**Calculated density and net spin moment per atom of crystals that contain copper**

The table below lists the density and net spin moment per atom of 15 crystals that contain copper, all calculated at the PBE level with VASP. Not all of these crystals need be obtainable in practice, and calculations of this sort cannot settle the matter. Some exist only on paper.

| crystal | structure | density (g/cm³) | net moment per atom (μB) |
|---|---|---|---|
| CrCuS2 | P-3m1 | 4.92 | 0.7 |
| MnIn4Cu | I422 | 7.72 | 0.4 |
| Cu2SiO4 | I4_1/amd | 4.50 | 0.3 |
| VCr4CuS8 | F-43m | 3.89 | 0.7 |
| AlCoCu | Pm | 6.69 | 0.2 |
| Co3Ni2Cu3 | P-6m2 | 8.20 | 0.8 |
| MnFeNiCu | Pmmm | 8.13 | 1.6 |
| Li2CuW2O8 | P-1 | 6.50 | 0.1 |
| Fe2Cu2SbAs | P4mm | 7.97 | 0.8 |
| CaV4CuO12 | P-1 | 3.30 | 0.1 |
| Co3NiCu2 | Cm | 8.92 | 0.9 |
| V2Cu2O7 | C2/m | 3.30 | 0.0 |
| CuSO4 | F-43m | 2.16 | 0.2 |
| CdCu2GeO4 | P-3m1 | 5.66 | 0.1 |
| Sr2CuS3 | P-6 | 2.96 | 0.2 |

- The net spin moment per atom and the density broadly rise together: where the one is larger, the other is usually higher as well.
- Compare VCr4CuS8 with AlCoCu. With 0.7 μB against 0.2 μB, VCr4CuS8 has a larger net spin moment per atom, yet its density of 3.89 g/cm³ is lower than the 6.69 g/cm³ of AlCoCu.
- Likewise, Cu2SiO4 has a larger net spin moment per atom than Li2CuW2O8 (0.3 μB and 0.1 μB respectively), but the density of Cu2SiO4, at 4.50 g/cm³, is lower than that of Li2CuW2O8, at 6.50 g/cm³.
- For the other crystals the mean density is 4.96 g/cm³, while for the 3 that contain nickel it is 8.42 g/cm³.